### Calculated values of maximum lasting d-shell moment, Sommerfeld coefficient, quasiparticle mass enhancement and maximum instantaneous d-shell moment for crystals of three elements

Calculations with PBEsol+DMFT in w2dynamics gave the maximum lasting d-shell moment, Sommerfeld coefficient, quasiparticle mass enhancement and maximum instantaneous d-shell moment of 6 crystals of three elements, which are listed in the table. Before these calculations, the structures were relaxed with rev-vdW-DF2. The calculations assume a paramagnet at 600 K.

| crystal | max. lasting moment of a d shell (μB) | Sommerfeld coefficient γ (mJ/(K²·mol of atoms)) | mass enhancement | max. instantaneous moment of a d shell (μB) |
|---|---|---|---|---|
| HfVSe4 (P-3m1) | 0.98 | 4.6 | 1.889 | 2.0 |
| CrNi2Se4 (P-42m) | 0.26 | 4.1 | 1.448 | 2.0 |
| VSeS (R-3m) | 0.48 | 3.1 | 1.455 | 1.9 |
| NbSeS (R-3m) | 0.16 | 1.5 | 1.112 | 1.7 |
| VMo3S8 (P-6m2) | 0.47 | 1.0 | 1.433 | 1.8 |
| CrCu2Se4 (P-42m) | 0.17 | 0.3 | 1.109 | 1.9 |

- The 3 crystals that contain sulfur had a mean maximum instantaneous d-shell moment of 1.8 μB. The others had a mean of 2.0 μB.
- Where the maximum instantaneous d-shell moment was larger, the Sommerfeld coefficient was usually larger too.
- CrCu2Se4 (maximum instantaneous d-shell moment 1.9 μB, Sommerfeld coefficient 0.3 mJ/(K²·mol of atoms)) and NbSeS (maximum instantaneous d-shell moment 1.7 μB, Sommerfeld coefficient 1.5 mJ/(K²·mol of atoms)) did not fit: the crystal with the larger maximum instantaneous d-shell moment had the smaller Sommerfeld coefficient.